Band gap, ionisation energy and electron affinity for a set of films that contain arsenic

For 13 films that contain arsenic, the band gap, ionisation energy and electron affinity given here were calculated with LAK, using VASP. Relaxation of the crystal structures had been carried out beforehand with r2SCAN.

```json
[
  {"crystal": "RbAsF6(11-20)", "crystal structure": "R-3", "film": "3.8 Å", "band gap (eV)": 7.0, "ionisation energy (eV)": 9.759, "electron affinity (eV)": 2.8},
  {"crystal": "YAsO4(001)", "crystal structure": "I4_1/a", "film": "11.1 Å", "band gap (eV)": 4.7, "ionisation energy (eV)": 7.758, "electron affinity (eV)": 3.1},
  {"crystal": "Al5As3P2(11-20)", "crystal structure": "R3m", "film": "7.9 Å", "band gap (eV)": 1.8, "ionisation energy (eV)": 5.862, "electron affinity (eV)": 4.0},
  {"crystal": "AlAs(10-10)", "crystal structure": "wurtzite", "film": "6.9 Å", "band gap (eV)": 2.1, "ionisation energy (eV)": 5.696, "electron affinity (eV)": 3.6},
  {"crystal": "BeSiAs2(110)", "crystal structure": "I-42d", "film": "11.3 Å", "band gap (eV)": 0.9, "ionisation energy (eV)": 5.500, "electron affinity (eV)": 4.6},
  {"crystal": "BAs(110)", "crystal structure": "zinc blende", "film": "8.4 Å", "band gap (eV)": 0.9, "ionisation energy (eV)": 5.488, "electron affinity (eV)": 4.6},
  {"crystal": "In3As2P(100)", "crystal structure": "Imm2", "film": "8.5 Å", "band gap (eV)": 1.5, "ionisation energy (eV)": 5.334, "electron affinity (eV)": 3.8},
  {"crystal": "GaAs(110)", "crystal structure": "zinc blende", "film": "6.0 Å", "band gap (eV)": 0.7, "ionisation energy (eV)": 5.293, "electron affinity (eV)": 4.6},
  {"crystal": "AlIn2As3(010)", "crystal structure": "Imm2", "film": "18.9 Å", "band gap (eV)": 1.4, "ionisation energy (eV)": 5.253, "electron affinity (eV)": 3.8},
  {"crystal": "GaIn4As5(11-20)", "crystal structure": "R3m", "film": "8.5 Å", "band gap (eV)": 1.4, "ionisation energy (eV)": 5.219, "electron affinity (eV)": 3.8},
  {"crystal": "InAs(110)", "crystal structure": "zinc blende", "film": "17.2 Å", "band gap (eV)": 1.0, "ionisation energy (eV)": 5.165, "electron affinity (eV)": 4.2},
  {"crystal": "MgBe2As2(11-20)", "crystal structure": "P-3m1", "film": "7.5 Å", "band gap (eV)": 1.5, "ionisation energy (eV)": 4.996, "electron affinity (eV)": 3.5},
  {"crystal": "In3SbAsP(100)", "crystal structure": "Imm2", "film": "8.7 Å", "band gap (eV)": 1.0, "ionisation energy (eV)": 4.907, "electron affinity (eV)": 3.9}
]
```

Crystals with a larger band gap tend, on the whole, to have a smaller electron affinity. The tendency does not hold for Al5As3P2(11-20) and AlIn2As3(010). With a band gap of 1.8 eV, Al5As3P2(11-20) exceeds AlIn2As3(010) (1.4 eV) in this respect, but its electron affinity of 4.0 eV is larger than that of AlIn2As3(010), which is 3.8 eV.